Crystals that contain sulfur and their calculated elastic constant C44, elastic constant C12, Poisson's ratio and Young's modulus

The table below lists the elastic constant C44, elastic constant C12, Poisson's ratio and Young's modulus of 6 crystals that contain sulfur, all calculated with PBEsol+D3(BJ) in GPAW.

```
crystal,structure,C44 (GPa),C12 (GPa),Poisson's ratio,Young's modulus (GPa)
Zn4SeS3,P-43m,46,68,0.321,86.84
Li2S,antifluorite,38,25,0.199,85.48
BeCdSeS,P3m1,23,46,0.327,70.49
TlCuS2,P-4m2,29,45,0.370,58.14
Cd2SeS,P-4m2,23,41,0.385,42.90
Hg2SeS,P-4m2,17,42,0.404,35.02
```

At one end of the range stands Zn4SeS3, whose elastic constant C44 of 46 GPa is the highest in the table, and at the other end Hg2SeS, with 17 GPa. In general, a higher Young's modulus goes along with a higher elastic constant C44 in this set. BeCdSeS and TlCuS2 go against this: BeCdSeS has the higher Young's modulus of the two (70.49 GPa against 58.14 GPa), yet its elastic constant C44 is lower (23 GPa against 29 GPa).